Worked example: shear modulus, density, volume per atom and bulk modulus of crystals that contain indium

The table below lists the shear modulus, density, volume per atom and bulk modulus of 9 crystals that contain indium, all calculated with PET-MAD-S 1.6 in UPET 0.3.1.

| crystal | structure | shear modulus (GPa) | density (g/cm³) | volume per atom (Å³) | bulk modulus (GPa) |
|---|---|---|---|---|---|
| Cs2InAgClF5 | I4mm | 13.79 | 4.950 | 20.8 | 34 |
| Sr4AlIn3Sn4 | P3m1 | 23.40 | 5.355 | 30.9 | 37 |
| In2Ag2TeS3 | C2 | 12.43 | 5.223 | 26.6 | 49 |
| Ga2In4Sb3As3 | Cm | 25.29 | 5.560 | 29.6 | 49 |
| Ga3InSb2As2 | Fmm2 | 31.21 | 5.484 | 27.1 | 53 |
| InAuSn3 | Cc | 16.44 | 8.806 | 25.2 | 55 |
| AlGaIn6P8 | P1 | 34.11 | 4.411 | 24.3 | 68 |
| InBAsN | R3m | 57.65 | 6.003 | 14.8 | 118 |
| AlIn2B5N8 | P3m1 | 107.24 | 5.082 | 8.6 | 240 |

The highest shear modulus in this table is that of AlIn2B5N8, 107.24 GPa, while the lowest is that of In2Ag2TeS3, 12.43 GPa. As a rule, crystals with a higher bulk modulus also have a higher shear modulus, though there are exceptions. Compare InAuSn3 with Ga2In4Sb3As3. Although InAuSn3 has the higher bulk modulus of the two (55 GPa and 49 GPa), its shear modulus of 16.44 GPa is lower than the 25.29 GPa of Ga2In4Sb3As3. Averaged over the 3 crystals that contain aluminium, the shear modulus is 54.92 GPa, compared with 26.13 GPa for the remaining crystals.